For 14 point defects in crystals that contain selenium I computed the defect formation energy and maximum shift of a host atom using SevenNet-l3i5 as implemented in SevenNet 0.13.0. The values are collected below.

\begin{tabular}{lrrrr}
\hline
crystal & crystal structure & defect & defect formation energy (eV) & max. shift of a host atom (Å) \\
\hline
Ga2Se3 & I4\_1md & Se-on-Ga antisite, cell of 40 atoms & 3.44 & 0.4 \\
GeSe2 & – & Ge vacancy, sheet, cell of 35 atoms & 2.77 & 0.1 \\
Mo4Te4SeS3 & – & Mo vacancy (next to 3 S and 3 Te), sheet, cell of 35 atoms & 2.56 & 0.1 \\
MgPb3Se4 & R-3m & Pb interstitial, cell of 33 atoms & 2.54 & 0.6 \\
WSeS & – & Se vacancy, sheet, cell of 35 atoms & 1.98 & 0.1 \\
Sc2Te2Se & – & Te vacancy, sheet, cell of 34 atoms & 1.54 & 0.3 \\
Hg2SeS & P3m1 & Hg vacancy (next to 1 S and 3 Se), cell of 35 atoms & 1.21 & 0.3 \\
SrSe & I4/mmm & H interstitial, +3\% biaxial strain in the (001) plane, cell of 33 atoms & 0.99 & 0.2 \\
MgZnTeSe & P3m1 & Te interstitial, cell of 37 atoms & 0.97 & 1.5 \\
Sb2Te2Se & – & Sb-on-Se antisite, sheet, cell of 35 atoms & 0.70 & 0.2 \\
ZrHfSe4 & – & Hf-on-Zr antisite, sheet, cell of 36 atoms & -0.06 & 0.0 \\
MgSe & rock salt & O interstitial, cell of 33 atoms & -0.66 & 0.8 \\
Zn4CdTeSe4 & R3m & Li interstitial, cell of 31 atoms & -0.98 & 0.2 \\
NaLiAl2Se4 & C222\_1 & F interstitial, cell of 33 atoms & -3.55 & 0.8 \\
\hline
\end{tabular}

As far as I can tell, the defect formation energy and the maximum shift of a host atom vary independently in this table. The defect formation energy ranges from −3.55 eV for the F interstitial in NaLiAl2Se4 to 3.44 eV for the Se-on-Ga antisite in Ga2Se3. These are neutral defects. Any atoms added or removed are exchanged with the pure elements.